**Density and volume per atom of crystals of space group Imm2 that contain tellurium**

Listed here are 11 crystals of space group Imm2 that contain tellurium with their density and volume per atom, as calculated with PET-OMat-S in UPET. Mean atomic masses are taken from the formula of each crystal. They are not calculated results.

| crystal | density (g/cm³) | mean atomic mass (u) | volume per atom (Å³) |
|---|---|---|---|
| MgZn4Te4Se | 4.969 | 87.5 | 29.25 |
| MgCd2Te3 | 4.898 | 105.3 | 35.71 |
| Zn5TeSe3S | 4.997 | 72.3 | 24.04 |
| Cd5TeSe3S | 5.250 | 95.9 | 30.32 |
| Zn3TeSeS | 4.949 | 72.5 | 24.31 |
| FeCoTe2 | 8.479 | 92.5 | 18.11 |
| Hg5TeSe3S | 7.448 | 140.0 | 31.20 |
| InAsTeS2 | 3.959 | 76.3 | 32.00 |
| GeBi2Te3Se | 6.395 | 136.1 | 35.33 |
| MnZn2Te3 | 5.205 | 94.7 | 30.23 |
| Mg2ZnCd4HgTe8 | 5.285 | 111.6 | 35.06 |

Of the crystals listed, MgCd2Te3 has the largest volume per atom, 35.71 Å³, and FeCoTe2 the smallest, 18.11 Å³. A higher mean atomic mass mostly goes with a larger volume per atom in this table. The tendency does not hold for Hg5TeSe3S and MgCd2Te3: with 140.0 u the mean atomic mass of Hg5TeSe3S is higher than the 105.3 u of MgCd2Te3, while the volume per atom of Hg5TeSe3S, 31.20 Å³, is smaller than that of MgCd2Te3, 35.71 Å³.

Whether all of these crystals can actually be made is not something such calculations reveal, and some exist only on paper.